Table of maximum zone-centre phonon frequency without LO shift, density and minimum optical phonon frequency for crystals that contain phosphorus

The maximum zone-centre phonon frequency without LO shift, density and minimum optical phonon frequency given here for 14 crystals that contain phosphorus are results of GFN1-xTB calculations run in tblite.

| crystal | max. phonon at Γ, no LO shift (cm⁻¹) | density (g/cm³) | min. optical phonon at Γ (cm⁻¹) |
|---|---|---|---|
| Al5GaP6 (P31m) | 382 | 2.5 | 87.7 |
| Al2GaAs2P (Imm2) | 399 | 3.8 | 68.2 |
| Ga3As2P (Imm2) | 308 | 4.6 | 64.5 |
| AlGa2As2P (Imm2) | 379 | 4.2 | 64.0 |
| Al3AsP2 (Cm) | 407 | 2.8 | 63.8 |
| Al5As2P3 (Imm2) | 417 | 2.9 | 61.8 |
| Al2Ga2BP5 (R3m) | 649 | 3.0 | 59.9 |
| Al2Ga2As3P (Pm) | 386 | 4.1 | 59.4 |
| In6AsP5 (R3) | 340 | 4.7 | 41.0 |
| GaIn3P4 (R3m) | 362 | 4.4 | 39.7 |
| AlGa2In3P6 (P3m1) | 387 | 4.0 | 32.6 |
| Ga6SbAsP4 (Cm) | 324 | 4.3 | 31.8 |
| AlGa3SbP3 (P3m1) | 442 | 4.0 | 30.7 |
| InP (Pa-3) | 338 | 5.1 | 29.6 |

Crystals with a higher maximum zone-centre phonon frequency without LO shift tend to have a lower density. Compared with Al5GaP6, AlGa3SbP3 goes against the tendency. Its maximum zone-centre phonon frequency without LO shift is higher (442 cm⁻¹ against 382 cm⁻¹), but its density is higher (4.0 g/cm³ against 2.5 g/cm³).